The values of band gaps shown here for 18 crystals that contain oxygen come from LDA calculations carried out in GPAW with local orbitals. For the structures, we used geometries relaxed with PBEsol. The mean atomic mass depends only on the formula, so it is not an outcome of the calculations.

| crystal | mean atomic mass (u) | band gap (eV) |
|---|---|---|
| CdO (zinc blende) | 64 | 0.00 |
| SiGePb2O8 (Cmm2) | 54 | 0.00 |
| TiSiO4 (Cmmm) | 23 | 0.88 |
| AgReO4 (I4_1/a) | 60 | 1.66 |
| SnSiO4 (Cmmm) | 35 | 1.83 |
| HfCdO3 (Cm) | 68 | 2.05 |
| ZnCdSiGeO6 (R3) | 37 | 2.35 |
| Hf2SiGeO8 (Cmm2) | 49 | 2.46 |
| SiGeO4 (Cmmm) | 27 | 2.79 |
| Li2TaSbO6 (R3) | 41 | 2.89 |
| Si2SnO6 (C222) | 30 | 3.20 |
| TiO2 (P6_222) | 27 | 3.23 |
| MgGeO3 (R-3) | 29 | 3.79 |
| Sc2Si2O7 (C2/m) | 23 | 4.20 |
| ZrHfSi2O8 (I-4m2) | 38 | 4.52 |
| ZrSi2O6 (C222) | 27 | 4.83 |
| ScAl3O6 (R3) | 22 | 5.00 |
| SiO2 (R32) | 20 | 6.38 |

Taking only the 3 crystals that contain cadmium, the mean band gap is 1.47 eV. For the others it is 3.18 eV. Crystals with a higher mean atomic mass mostly show a smaller band gap, with some exceptions. This does not hold for ZrHfSi2O8 and TiSiO4. The mean atomic mass of ZrHfSi2O8 is higher (38 u against 23 u), but its band gap of 4.52 eV is larger than the 0.88 eV of TiSiO4. LDA tends to give band gaps that are smaller than those measured.